### Longitudinal speed of sound and lattice parameter b computed for crystals of space group P2_1 that contain oxygen

Calculations with PBE in VASP yielded the longitudinal speed of sound and lattice parameter b of 10 crystals of space group P2_1 that contain oxygen, which are listed below.

| crystal | longitudinal speed of sound (km/s) | b (Å) |
|---|---|---|
| CsAsH2O4 | 2.838 | 6.745 |
| HfWO4 | 5.850 | 5.041 |
| LuNbO4 | 5.811 | 5.168 |
| ZrGeO4 | 6.627 | 4.858 |
| Zr2TeSO2 | 5.285 | 5.909 |
| HfSiN2O | 5.362 | 5.120 |
| TiSiN2O | 7.849 | 5.069 |
| ZrSiN2O | 6.393 | 5.114 |
| LuTaO4 | 5.412 | 5.175 |
| CsSbH2O4 | 2.593 | 7.024 |

Crystals with a larger lattice parameter b tend to have a lower longitudinal speed of sound. Not all crystals follow this pattern. The lattice parameter b is larger for LuNbO4 (5.168 Å) than for HfSiN2O (5.120 Å), whereas the longitudinal speed of sound of LuNbO4 (5.811 km/s) is higher than that of HfSiN2O (5.362 km/s). For the 3 crystals that contain silicon, the mean longitudinal speed of sound amounts to 6.535 km/s. The remaining crystals average 4.917 km/s.